**Crystals that contain calcium: computed maximum zone-centre phonon frequency without LO shift, mean nearest-neighbour distance and minimum optical phonon frequency**

We calculated maximum zone-centre phonon frequency without LO shift, mean nearest-neighbour distance and minimum optical phonon frequency for 12 crystals that contain calcium with PET-MAD-S 1.6+D3(BJ) in UPET, and the results are collected in the table below.

| crystal | max. phonon at Γ, no LO shift (cm⁻¹) | mean nearest-neighbour distance (Å) | min. optical phonon at Γ (cm⁻¹) |
|---|---|---|---|
| SrCa2SbN (P4/mmm) | 324 | 2.6537 | 84.54 |
| SrCa2AsN (P4/mmm) | 357 | 2.5947 | 58.88 |
| BaCaTi2O6 (P4/mmm) | 780 | 2.0950 | -124.93 |
| Ba3CaH8 (Pm-3m) | 1039 | 2.5249 | 94.31 |
| Ca2SnO4 (Pbam) | 616 | 2.1487 | 107.07 |
| CaGeF4 (P4/nmm) | 531 | 2.1096 | -134.04 |
| Ca2Mg4Bi3P (Cm) | 300 | 2.8245 | 47.08 |
| SrCa2SnF8 (P4mm) | 515 | 2.2285 | -113.11 |
| Ca2SnPbF8 (P4mm) | 500 | 2.2392 | -82.31 |
| Ca2Mg4Bi3Sb (Cm) | 275 | 2.9530 | 42.41 |
| Ba3CaCl8 (Pm-3m) | 211 | 3.0075 | 26.66 |
| CaZnAsI (P3m1) | 280 | 2.6811 | -35.71 |

Sorting by maximum zone-centre phonon frequency without LO shift mostly sorts by mean nearest-neighbour distance in reverse: crystals with a higher maximum zone-centre phonon frequency without LO shift generally show a smaller mean nearest-neighbour distance. The trend breaks for Ba3CaH8 and CaGeF4. With 1039 cm⁻¹ against 531 cm⁻¹, the maximum zone-centre phonon frequency without LO shift of Ba3CaH8 is higher, while its mean nearest-neighbour distance of 2.5249 Å is larger than the 2.1096 Å of CaGeF4. Ba3CaCl8 comes out on top for mean nearest-neighbour distance with 3.0075 Å, while BaCaTi2O6 sits at the bottom with 2.0950 Å.

Please keep in mind that the phonon frequencies below use a minus sign for imaginary values. Even one imaginary frequency shows that the structure is unstable in this form.